Results for crystals of space group Cm that contain nitrogen: volume per atom, formation energy and density

For each of 10 crystals of space group Cm that contain nitrogen, we calculated the volume per atom, formation energy and density with MACE-MPA-0, using MACE, and the results are collected in the table below.

```
crystal      volume per atom (Å³)  formation energy (eV/atom)  density (g/cm³)
Al5GaP3N3                   15.05                       -0.70            3.122
YSc3Si6N8O6                 11.55                       -2.08            3.596
ScAlN2                      10.19                       -1.49            4.070
Al3InN4                     11.88                       -1.02            4.399
ScGaInN3                    14.01                       -0.69            5.363
YSc2Ga3N6                   11.82                       -0.90            5.524
AlGa3In2N6                  12.84                       -0.42            5.926
Ga5InN6                     12.29                       -0.42            6.165
MgGe2PbN4                   14.23                       -0.10            6.315
ZrCrCN                      10.31                       -0.68            6.811
```

- The density follows the formation energy fairly well here. In most pairs of crystals, the one with the higher formation energy also has the higher density.
- One exception is worth pointing out: Al5GaP3N3 has a higher formation energy than ScAlN2 (-0.70 eV/atom against -1.49 eV/atom), but its density is lower, 3.122 g/cm³ compared with 4.070 g/cm³.
- Averaged over the 4 crystals that contain scandium, the formation energy is -1.29 eV/atom. For the remaining crystals the average is -0.56 eV/atom.
- Al5GaP3N3 and ScGaInN3 have nearly the same formation energy, -0.70 eV/atom and -0.69 eV/atom, but clearly different values of density: 3.122 g/cm³ and 5.363 g/cm³.